The table below lists the minimum optical phonon frequency and formation energy of 9 crystals that contain chlorine, as calculated with PET-OMat-S+D3(BJ) in UPET 0.3.1. Unlike the other columns, the mean atomic mass is obtained from the formula alone and was not calculated.

| crystal | min. optical phonon at Γ (cm⁻¹) | formation energy (eV/atom) | mean atomic mass (u) |
|---|---|---|---|
| Li2HCl (R-3m) | 225.78 | −1.195 | 13 |
| LiInCl4 (R-3m) | −98.61 | −1.409 | 44 |
| Sc2PBrCl2 (P2/m) | −62.90 | −1.632 | 45 |
| ZrSnN2Cl2 (C2/m) | 52.34 | −1.200 | 51 |
| CsKGe2Cl6 (P4/mmm) | −108.72 | −1.576 | 53 |
| Cs4MnAs2Cl12 (R-3m) | 36.46 | −1.664 | 61 |
| CsRbIn2BrCl5 (Imm2) | −33.03 | −1.666 | 71 |
| CsRbPb2Cl6 (Pmn2_1) | 20.51 | −1.789 | 85 |
| Lu2PBrCl2 (P2/m) | −55.97 | −1.730 | 89 |

On the whole, a higher mean atomic mass is accompanied by a lower formation energy, though some exceptions occur. If ZrSnN2Cl2 is compared with LiInCl4, the tendency is seen to be reversed. The mean atomic mass of ZrSnN2Cl2 (51 u) is higher than that of LiInCl4 (44 u), whereas its formation energy (−1.200 eV/atom) is higher than that of LiInCl4 (−1.409 eV/atom). Averaged over the 4 crystals that contain caesium, the formation energy comes to −1.674 eV/atom, against −1.433 eV/atom for the crystals that do not. A negative value in the phonon frequency column is to be read as an imaginary frequency. Such a frequency shows that the structure, as given, is not stable.